The following table gives calculated values of the mean nearest-neighbour distance, ionisation energy and minimum direct gap for 15 films that contain sulfur. All calculations were carried out with PBEsol in the unnamed code.

| crystal | crystal structure | film | mean nearest-neighbour distance (Å) | ionisation energy (eV) | minimum direct gap (eV) |
|---|---|---|---|---|---|
| AgSbS(100) | Pnma | 6.2 Å | 2.4309 | 4.79 | 0.877 |
| InTlS2(100) | I4/mcm | 15.5 Å | 2.6753 | 5.69 | 0.869 |
| Hg5Si2Ge3S5(11-20) | – | 9 Å, Si at the surface | 2.4285 | 5.19 | 0.907 |
| InAgS2(100) | Pna2_1 | 10.5 Å | 2.4298 | 5.71 | 0.815 |
| Cd4TeS3(11-20) | R-3m | 3.9 Å | 2.5069 | 5.24 | 1.070 |
| Hg3SeS2(010) | Cm | 6.3 Å | 2.5124 | 5.44 | 0.815 |
| CdHg4S5(11-20) | R3m | 6.2 Å | 2.4787 | 5.58 | 0.993 |
| Zr5S2O8(101) | – | 15 Å, S at the surface | 2.1635 | 7.08 | 2.125 |
| Sr2MgB2S6(100) | C2/m | 9.7 Å | 2.0902 | 4.44 | 1.594 |
| Pb5TeSeS3(11-20) | R3m | 6.4 Å | 2.7147 | 4.54 | 0.709 |
| Zn2CdSe2S(11-20) | P3m1 | 8.1 Å | 2.3688 | 5.81 | 1.790 |
| Zn5Se2S3(11-20) | R3m | 3.9 Å | 2.2633 | 6.02 | 2.814 |
| In2CuAgS4(100) | I-4 | 5.6 Å | 2.2919 | 5.11 | 0.946 |
| BaTiS4(001) | C2/c | 5.6 Å | 2.2992 | 5.09 | 1.450 |
| MgZn2CdS4(11-20) | P3m1 | 3.9 Å | 2.2821 | 6.32 | 2.896 |

Where the minimum direct gap was larger, the mean nearest-neighbour distance was mostly smaller. An exception was found in Cd4TeS3(11-20) and Hg5Si2Ge3S5(11-20). Although the minimum direct gap was larger for Cd4TeS3(11-20) (1.070 eV) than for Hg5Si2Ge3S5(11-20) (0.907 eV), the mean nearest-neighbour distance of Cd4TeS3(11-20) was larger: 2.5069 Å against 2.4285 Å. MgZn2CdS4(11-20) and Sr2MgB2S6(100) also ran against the tendency. MgZn2CdS4(11-20) had the larger minimum direct gap, 2.896 eV against 1.594 eV, but its mean nearest-neighbour distance was larger, 2.2821 Å compared with 2.0902 Å. The minimum direct gap ranged from 0.709 eV for Pb5TeSeS3(11-20) to 2.896 eV for MgZn2CdS4(11-20).